For 8 crystals that contain cobalt, the table gives the maximum atomic spin moments. These are calculated values, obtained with r2SCAN in the unnamed plane-wave code. We did not relax the structures with the same method: that step had already been done with LDA. The mean atomic mass is not a result of the calculations. It follows directly from the formula of each crystal.

| crystal | structure | mean atomic mass (u) | max. spin moment of an atom (μB) |
|---|---|---|---|
| CoNiC2 | P4/mmm | 35.41 | 0.95 |
| CoIr | R-3m | 125.58 | 1.88 |
| Co2Ni2Pd | I4mm | 68.33 | 2.02 |
| La4Mn7CoGe4 | R3m | 80.60 | 2.28 |
| SrCoO2 | P3_121 | 44.64 | 2.28 |
| Be5CoO6 | Cm | 16.67 | 2.32 |
| Fe3CoNi8 | P2/m | 58.00 | 3.09 |
| Fe3CoPt8 | P2/m | 148.93 | 3.48 |

For these crystals, the maximum atomic spin moment does not rise or fall in any regular way with the mean atomic mass. The maximum atomic spin moment ranges from 0.95 μB for CoNiC2 up to 3.48 μB for Fe3CoPt8.